This file covers 8 point defects in crystals that contain selenium. Their defect formation energy and gap between filled and empty levels are results of calculations with PBEsol in GPAW 26.7.0, not measured values.

\begin{tabular}{lrrrr}
\hline
crystal & crystal structure & defect & defect formation energy (eV) & gap between filled and empty levels (eV) \\
\hline
Zn3TeSeS & P3m1 & Te-on-S antisite, cell of 24 atoms & 0.78 & 0.52 \\
ZrHf2Se3S3 & – & S-on-Se antisite (next to 1 Hf and 2 Zr), sheet, cell of 27 atoms & -0.41 & 0.64 \\
NaBiSeS & R3m & Bi vacancy, cell of 27 atoms & 4.18 & 0.00 \\
GeSe & – & Ge vacancy, sheet, cell of 35 atoms & 0.50 & 0.00 \\
Ga2Se3 & Cc & Se vacancy (site 1 of 3), cell of 29 atoms & 2.41 & 1.20 \\
Cd2SeS & P-4m2 & S vacancy, +3\% biaxial strain in the (001) plane, cell of 31 atoms & 2.88 & 1.34 \\
Ge2SeS & – & Ge vacancy (next to 2 S and 1 Se), sheet, cell of 31 atoms & 0.91 & 0.00 \\
Al2Se3 & Cc & Al vacancy (site 2 of 2), cell of 29 atoms & 1.70 & 0.11 \\
\hline
\end{tabular}

The values of the gap between filled and empty levels and of the defect formation energy appear unrelated across these crystals. Defect energies are given for neutral defects, with atoms exchanged with the pure elements.